Computed net spin moment per atom and degree of spin polarisation near the Fermi level of crystals that contain carbon

The table lists the net spin moment per atom and degree of spin polarisation near the Fermi level of 9 crystals that contain carbon, calculated with PBE in VASP. Structural relaxation was done separately, with PBEsol. The mean atomic mass is not a calculated result. It follows from the formula.

| crystal | net moment per atom (μB) | degree of spin polarisation (%) | mean atomic mass (u) |
|---|---|---|---|
| Mn3In2Re3C2 (P-4m2) | 0.6 | 15.4 | 98 |
| Mn6AlAuC2 (P4/mmm) | 1.1 | 9.6 | 58 |
| TiCo6AgC2 (P4/mmm) | 0.2 | 54.9 | 53 |
| Ni8CN (P4/mmm) | 0.2 | 29.6 | 50 |
| Mn6AlAgC2 (P4/mmm) | 1.1 | 13.6 | 49 |
| Fe3Ni3C2 (C2) | 0.8 | 30.0 | 46 |
| Mn6AlCuC2 (P4/mmm) | 1.0 | 19.8 | 44 |
| LiTiCo6C2 (P4/mmm) | 0.1 | 50.0 | 43 |
| NbMnC2 (Amm2) | 0.2 | 32.1 | 43 |

TiCo6AgC2 has the highest degree of spin polarisation near the Fermi level in the table, 54.9 %, and Mn6AlAuC2 the lowest, 9.6 %. Net spin moment per atom and degree of spin polarisation near the Fermi level mostly run opposite: a larger net spin moment per atom usually means a lower degree of spin polarisation near the Fermi level.

Counterexample: TiCo6AgC2 and LiTiCo6C2. Net spin moment per atom: 0.2 μB and 0.1 μB. Degree of spin polarisation near the Fermi level: 54.9 % and 50.0 %. So TiCo6AgC2 has the larger net spin moment per atom and yet the higher degree of spin polarisation near the Fermi level. The degree of spin polarisation near the Fermi level falls step by step along Mn6AlCuC2 19.8 %, Mn6AlAgC2 13.6 %, Mn6AlAuC2 9.6 %, where one element is replaced by the next in its group.